Listed below are 13 crystals of four elements together with their net spin moments per atom, as calculated with r2SCAN in VASP 6.6.1. The geometries used here come from an earlier relaxation with PBE+U. Only the mean atomic mass is not a calculated quantity here. It is determined by the chemical formula.

```
crystal	structure	mean atomic mass (u)	net moment per atom (μB)
V2Be2GeO7	P-42_1m	25	0.000
Rb3Fe2NiF9	P6_3/mmc	40	0.000
KVW2O9	Cmmm	46	0.000
VFeOs2O8	Cmcm	51	0.329
Nb2FePbO7	Cmc2_1	51	0.363
Ba2InCoO5	Imma	59	0.000
LiMnAs2O7	C2	29	0.000
LiCrCO4	Pnma	19	0.429
Ba3FeGe5O14	P1	46	0.174
Mg2Nb2Co2O9	P-3c1	33	0.400
ZnCrFeO4	Imma	34	0.286
Na4VTlO4	Pmmn	41	0.200
CaTaCrO5	C2/c	44	0.000
```

No clear connection between the mean atomic mass and the net spin moment per atom emerges from these data.